Computed band gap, mean nearest-neighbour distance and lattice parameter b for crystals of space group Pnma that contain sulfur

For 9 crystals of space group Pnma that contain sulfur, the band gap, mean nearest-neighbour distance and lattice parameter b were calculated with PBE+D3(BJ) using VASP, and the results are collected below. Unlike the calculated columns, the mean atomic mass comes from the formula.

```
crystal	mean atomic mass (u)	band gap (eV)	mean nearest-neighbour distance (Å)	b (Å)
P2S3	31.63	0.70	2.15	3.34
CuPS2	39.66	0.22	2.17	3.44
CuSbS2	62.36	0.69	2.33	3.77
YCuS2	54.14	1.04	2.38	3.88
BiSbS3	85.38	1.04	2.60	3.92
Sb2Se2S	86.70	0.89	2.63	3.94
Bi2S3	102.83	1.21	2.69	3.98
SbSI	93.57	1.56	2.71	4.06
BiSI	122.65	1.73	2.82	4.16
```

The largest lattice parameter b in the table belongs to BiSI (4.16 Å), the smallest lattice parameter b to P2S3 (3.34 Å). In this set, lattice parameter b and mean nearest-neighbour distance rank the crystals identically. The 3 crystals that contain bismuth have a mean lattice parameter b of 4.02 Å, the others one of 3.74 Å. Measured band gaps are usually larger than those obtained with PBE+D3(BJ).